The table lists the densities of states near the Fermi level of 12 crystals of space group P2/m, calculated with LDA in Quantum ESPRESSO. Before these calculations, all structures had been relaxed with rev-vdW-DF2. Unlike the other columns, the mean atomic mass comes directly from the formula, not from the calculations.

| crystal | DOS within 0.2 eV of the Fermi level (states/eV per atom) | mean atomic mass (u) |
|---|---|---|
| MoSnS4 | 0.393 | 57.15 |
| CrPtTe4 | 0.402 | 126.25 |
| CrPtSe4 | 0.451 | 93.83 |
| TaRuTe4 | 0.469 | 132.07 |
| NbCrSe2S2 | 0.496 | 61.16 |
| TaWSe4 | 0.499 | 113.45 |
| TaPtSe4 | 0.545 | 115.32 |
| PtMoS4 | 0.558 | 69.88 |
| TaFeTe4 | 0.583 | 124.53 |
| MoSnTe4 | 0.652 | 120.84 |
| VCrTe4 | 0.790 | 102.22 |
| FeCuI4 | 1.057 | 104.50 |

Of all entries, FeCuI4 has the highest density of states near the Fermi level, 1.057 states/eV per atom, and MoSnS4 the lowest, 0.393 states/eV per atom. The data give no sign of a clear connection between mean atomic mass and density of states near the Fermi level.